**Effective electron mass and band gap of crystals that contain indium**

Here are 14 crystals that contain indium. The columns show effective electron mass and band gap. These are calculated values. The method is LAK, and the program is VASP. The structures came from an earlier relaxation. That relaxation used r2SCAN. One column is not computed: the mean atomic mass. It is taken from the formula.

| crystal | structure | mean atomic mass (u) | electron mass (mₑ) | band gap (eV) |
|---|---|---|---|---|
| Sc3Al2InN6 | P1 | 32 | 0.55 | 2.079 |
| AlGa2InO6 | R3 | 38 | 0.29 | 3.703 |
| AlInO3 | Imma | 38 | 0.32 | 2.739 |
| CaIn2O4 | spinel | 48 | 0.31 | 2.792 |
| AlGaIn2S6 | P-6m2 | 52 | 0.20 | 1.169 |
| AlGaIn3P5 | Imm2 | 60 | 0.19 | 2.058 |
| ZnIn2S4 | Aem2 | 60 | 0.25 | 2.293 |
| Al2In2SbAs2P | Pm | 73 | 0.16 | 0.877 |
| GaInAs2 | Pmn2_1 | 84 | 0.05 | 0.796 |
| In8As5P3 | P2 | 87 | 0.06 | 0.903 |
| AlIn5As6 | Cm | 88 | 0.06 | 0.866 |
| AlGa3InSb5 | R3m | 96 | 0.04 | 0.449 |
| AlGaIn2Sb4 | Cm | 102 | 0.05 | 0.461 |
| Ga3In3Sb5As | Cm | 103 | 0.02 | 0.344 |

Sc3Al2InN6 has the largest effective electron mass in the table, at 0.55 mₑ. Ga3In3Sb5As has the smallest, at 0.02 mₑ. The mean atomic mass and the effective electron mass tend to move in opposite directions. A higher mean atomic mass usually comes with a smaller effective electron mass. AlIn5As6 and GaInAs2 break this trend. AlIn5As6 has the higher mean atomic mass of the two, 88 u against 84 u. Yet its effective electron mass is larger: 0.06 mₑ against 0.05 mₑ. Consider the crystals that contain arsenic. There are 5 of them. On average their effective electron mass is 0.07 mₑ, against 0.24 mₑ for the others.